### Mean nearest-neighbour distance, band gap and density of crystals of space group Fd-3m, calculated

Scope: 11 crystals of space group Fd-3m. Quantities: mean nearest-neighbour distance, band gap and density. All were calculated with PBE in Quantum ESPRESSO 7.5.

| crystal | mean nearest-neighbour distance (Å) | band gap (eV) | density (g/cm³) |
|---|---|---|---|
| Ir | 2.696 | 0.000 | 20.43 |
| Co | 2.431 | 0.000 | 8.54 |
| Ru3O4 | 2.043 | 0.000 | 7.51 |
| Cu | 2.513 | 0.000 | 8.34 |
| Ni | 2.433 | 0.000 | 8.49 |
| MnNiO2 | 2.156 | 0.000 | 5.97 |
| Hg2Ru2O7 | 2.018 | 0.000 | 8.71 |
| NaAlO2 | 2.134 | 1.412 | 2.11 |
| KAlO2 | 2.148 | 2.927 | 2.47 |
| Y2Zr2O7 | 2.144 | 2.908 | 5.35 |
| KAsO3 | 2.041 | 0.000 | 4.20 |

Sorting by density roughly reverses the order by band gap. A higher density mostly means a smaller band gap. KAlO2 and NaAlO2 go against this. KAlO2 has the higher density (2.47 g/cm³ against 2.11 g/cm³), yet its band gap is larger: 2.927 eV against 1.412 eV. The density of Ir is the highest in the set (20.43 g/cm³). The density of NaAlO2 is the lowest (2.11 g/cm³).

Measured volumes are usually slightly smaller than those from PBE. The calculated densities are then slightly too low.